Below are 9 antimony vacancies in crystals that contain arsenic with their outward shift of the neighbours and maximum shift of a host atom, as calculated in the unnamed plane-wave code with r2SCAN.

```
crystal      crystal structure                                                defect  mean outward shift of neighbours (Å)  max. shift of a host atom (Å)
Al2In2Sb3As                 Pm            Sb vacancy (site 3 of 6), cell of 31 atoms                                -0.206                          1.097
Ga4In3Sb6As                 Cm            Sb vacancy (site 2 of 6), cell of 27 atoms                                -0.360                          1.046
Ga3InSb2As2               Pmm2  Sb vacancy (next to 2 Ga and 2 In), cell of 31 atoms                                -0.269                          0.639
In5Sb2AsP2                  Cm            Sb vacancy (site 1 of 2), cell of 29 atoms                                -0.445                          0.669
Ga6Sb2AsP3                  C2                          Sb vacancy, cell of 47 atoms                                -0.489                          0.684
Ga2In2Sb3As                 Cm            Sb vacancy (site 3 of 3), cell of 31 atoms                                -0.328                          1.121
Ga2SbAs                    R3m                          Sb vacancy, cell of 51 atoms                                -0.333                          0.632
Al2Ga3Sb4As               Imm2            Sb vacancy (site 1 of 4), cell of 49 atoms                                -0.167                          0.684
Ga4Sb2AsP                   Cm            Sb vacancy (site 2 of 2), cell of 31 atoms                                -0.332                          0.941
```

In this table the maximum shift of a host atom and the outward shift of the neighbours do not seem to be related in any clear way. The maximum shift of a host atom ranges from 0.632 Å for the Sb vacancy in Ga2SbAs up to 1.121 Å for the Sb vacancy in Ga2In2Sb3As.